Crystals of space group Pm: volume per atom, formation energy and density

The table covers 9 crystals of space group Pm. Its columns give the volume per atom, formation energy and density, as calculated with PBE+D3(BJ) in Quantum ESPRESSO.

```
crystal        volume per atom (Å³)  formation energy (eV/atom)  density (g/cm³)
InBiSb6Te12                  31.488                     -0.1501              6.8
Bi3SbTe6                     32.979                     -0.2005              7.6
Bi2Sb2Te2Se3S                28.334                     -0.3010              6.9
GaInTeSe                     29.449                     -0.3703              5.5
In4Se3S                      28.431                     -0.5060              5.3
Ga4Se3S                      23.637                     -0.5967              4.8
Al4Se3S                      23.756                     -0.7164              3.3
Bi4Se3SCl4                   27.097                     -0.7397              6.4
Bi4S4ICl3                    26.532                     -0.7517              6.2
```

The density ranges from 3.3 g/cm³ for Al4Se3S to 7.6 g/cm³ for Bi3SbTe6. The table shows a tendency. The higher the density, the larger the volume per atom, in most cases. Compare Bi2Sb2Te2Se3S and GaInTeSe. The density is 6.9 g/cm³ for Bi2Sb2Te2Se3S and 5.5 g/cm³ for GaInTeSe. The volume per atom is 28.334 Å³ for Bi2Sb2Te2Se3S and 29.449 Å³ for GaInTeSe. So Bi2Sb2Te2Se3S has the higher density but the smaller volume per atom. The mean atomic mass in u, divided by the volume per atom in Å³, gives the density once multiplied by 1.6605. The result is in g/cm³. Down the group, the density rises at each step: Al4Se3S 3.3 g/cm³, Ga4Se3S 4.8 g/cm³, In4Se3S 5.3 g/cm³. The calculations say nothing about whether every crystal here can be made. Some have so far been described only on paper.